**Computed volume per atom, density, density of states near the Fermi level and formation energy across crystals of four elements**

For this table we calculated the volume per atom, density, density of states near the Fermi level and formation energy of 9 crystals of four elements, using SOGGA11 as implemented in VASP.

```
crystal     structure  volume per atom (Å³)  density (g/cm³)  DOS within 0.2 eV of the Fermi level (states/eV per atom)  formation energy (eV/atom)
Cu2GeSnP4         I-4                  20.1             4.57                                                      0.502                     −0.0397
CoNi2W2Si4       P3m1                  14.6             8.31                                                      0.400                     −0.0093
TiWSiC            R3m                  13.6             8.31                                                      0.697                     −0.4565
ZrWSiC            R3m                  14.9             8.81                                                      0.316                     −0.4825
CoPd2W2Si4       P3m1                  15.6             8.91                                                      0.652                      0.0879
CoPt2W2Si4       P3m1                  16.1            10.66                                                      0.502                     −0.0588
HfWSiC            R3m                  14.7            11.35                                                      0.251                     −0.4554
CuAuPd4Sn2       Pmmm                  16.7            11.47                                                      0.599                     −0.4035
TaWSiC            R3m                  14.0            12.02                                                      0.731                     −0.2380
```

Among the crystals in the table, TaWSiC has the highest density of states near the Fermi level at 0.731 states/eV per atom, and HfWSiC has the lowest at 0.251 states/eV per atom. If you compare volume per atom with density of states near the Fermi level row by row, no consistent trend shows up. Take TiWSiC 0.697 states/eV per atom, ZrWSiC 0.316 states/eV per atom, HfWSiC 0.251 states/eV per atom: a single element moves down its group from one entry to the next, and the density of states near the Fermi level goes down every time.